I have now computed elastic constant C33, maximum zone-centre phonon frequency without LO shift and formation energy for 9 crystals of space group P3m1 that contain selenium with PET-OMat-S, running UPET, and the results are collected in the following table.

| crystal | C33 (GPa) | max. phonon at Γ, no LO shift (cm⁻¹) | formation energy (eV/atom) |
|---|---|---|---|
| Zn2Be2Te2SeS | 128.57 | 489 | -0.47 |
| Zn4Te2SeS | 100.39 | 289 | -0.57 |
| Mg2Hg2SeS3 | 80.79 | 353 | -0.74 |
| ZnCd3Te2Se2 | 72.50 | 182 | -0.53 |
| Cd5HgTeSe5 | 71.30 | 180 | -0.52 |
| Cd4Te2SeS | 67.92 | 251 | -0.52 |
| Hg4Te2SeS | 65.17 | 221 | -0.13 |
| ZnPbTeSe | 48.21 | 175 | -0.42 |
| CdSn2Te2Se | 28.58 | 144 | -0.34 |

As far as I can see, the elastic constant C33 tends to follow the maximum zone-centre phonon frequency without LO shift: where the maximum zone-centre phonon frequency without LO shift is higher, the elastic constant C33 is usually higher too. I note an exception in Cd4Te2SeS compared with ZnCd3Te2Se2: its maximum zone-centre phonon frequency without LO shift is higher (251 cm⁻¹ versus 182 cm⁻¹), while its elastic constant C33 is lower (67.92 GPa versus 72.50 GPa). I see a further case with Hg4Te2SeS and Cd5HgTeSe5: Hg4Te2SeS has the higher maximum zone-centre phonon frequency without LO shift (221 cm⁻¹, compared with 180 cm⁻¹ for Cd5HgTeSe5), but its elastic constant C33 is lower, at 65.17 GPa against 71.30 GPa.